For 9 crystals of two elements, we calculate the band gaps with G0W0@PBE, running the calculations in VASP, and collect the results in the table below. Before these calculations, PBEsol relaxes the crystal structures. The formula alone fixes the mean atomic mass, so this column is not a computed result.

| crystal | mean atomic mass (u) | band gap (eV) |
|---|---|---|
| BeTe (wurtzite) | 68 | 3.1 |
| BeS (rock salt) | 21 | 1.7 |
| CdS (P3m1) | 72 | 1.9 |
| AgCl (rock salt) | 72 | 2.1 |
| RbI (rock salt) | 106 | 6.1 |
| AgCl (Cmcm) | 72 | 1.6 |
| BaC2 (C2/m) | 54 | 3.6 |
| SiC5 (P3m1) | 15 | 2.1 |
| MgO (Pm-3n) | 20 | 5.4 |

The band gap ranges from 1.6 eV for AgCl (Cmcm) up to 6.1 eV for RbI. Knowing the mean atomic mass of a crystal here tells us little about its band gap.